Crystals that contain phosphorus: density of states near the Fermi level and mean nearest-neighbour distance

The table lists the density of states near the Fermi level and mean nearest-neighbour distance of 8 crystals that contain phosphorus, calculated with r2SCAN+rVV10 in the unnamed code.

```
crystal    structure  DOS within 0.2 eV of the Fermi level (states/eV per atom)  mean nearest-neighbour distance (Å)
LiMg2P2       I4/mmm                                                      0.388                               2.6948
GaAu5P        P4/mmm                                                      0.323                               2.6750
MoP2          Cmc2_1                                                      0.159                               2.2648
InBP2          P-3m1                                                      0.323                               2.3600
GaBP2          P-3m1                                                      0.280                               2.1900
ScAl2GaP4     P4/mmm                                                      0.248                               2.5200
AlBP2          P-3m1                                                      0.256                               2.1832
Sr2NiCuP2      P-6m2                                                      0.358                               2.5827
```

A larger mean nearest-neighbour distance tends to accompany a higher density of states near the Fermi level, though not in every case. MoP2 departs from this tendency: its mean nearest-neighbour distance is larger than that of AlBP2 (2.2648 Å against 2.1832 Å), yet its density of states near the Fermi level is lower (0.159 states/eV per atom against 0.256 states/eV per atom).